## Table of mean nearest-neighbour distance, Young's modulus, minimum optical phonon frequency and bulk modulus for crystals of four elements

This data set lists the mean nearest-neighbour distance, Young's modulus, minimum optical phonon frequency and bulk modulus of 14 crystals of four elements. All values were calculated with Stillinger-Weber in LAMMPS 22 Jul 2025.

```
crystal,mean nearest-neighbour distance (Å),Young's modulus (GPa),min. optical phonon at Γ (cm⁻¹),bulk modulus (GPa)
Zn7CdTe2S6 (P3m1),2.3982,99.4,30.0,100
Cd5HgSeS5 (Cm),2.5334,91.3,67.7,61
Cd3HgSeS3 (Pm),2.5365,86.4,67.8,61
Zn7HgSe2S6 (Cm),2.3764,83.4,53.6,83
Zn2Cd2TeSe3 (Pm),2.5197,77.9,70.6,60
Zn2Cd2TeSe3 (Pmm2),2.5369,75.5,65.2,60
Zn2Cd3HgSe6 (Cm),2.5241,73.7,56.4,58
Cd3Hg3TeS5 (P3m1),2.5487,72.1,29.4,62
Zn2Hg2Se3S (Pm),2.4514,68.1,55.2,66
Cd4Te2SeS (P-42m),2.6335,64.9,78.5,48
Cd4Hg2TeSe5 (P3m1),2.6356,62.8,27.2,50
Cd4HgTe3Se2 (Imm2),2.7174,56.6,39.0,46
Zn2Hg4Te3Se3 (Pm),2.6008,48.3,35.0,51
Hg4Te2SeS (Pmm2),2.6356,43.2,41.0,49
```

Cd4HgTe3Se2 has the largest mean nearest-neighbour distance of all entries, at 2.7174 Å. At the other end is Zn7HgSe2S6, with 2.3764 Å. In most cases, the entries with a higher bulk modulus are those with a smaller mean nearest-neighbour distance. The trend does not hold for Cd3Hg3TeS5 and Zn2Cd3HgSe6. Although Cd3Hg3TeS5 has the higher bulk modulus of the two (62 GPa versus 58 GPa), its mean nearest-neighbour distance of 2.5487 Å is larger than that of Zn2Cd3HgSe6 (2.5241 Å). Cd5HgSeS5 and Zn2Cd2TeSe3 (Pm) also run against the trend. At 61 GPa, the bulk modulus of Cd5HgSeS5 is higher than that of Zn2Cd2TeSe3 (Pm), which is 60 GPa. Even so, Cd5HgSeS5 has the larger mean nearest-neighbour distance: 2.5334 Å, compared with 2.5197 Å for Zn2Cd2TeSe3 (Pm).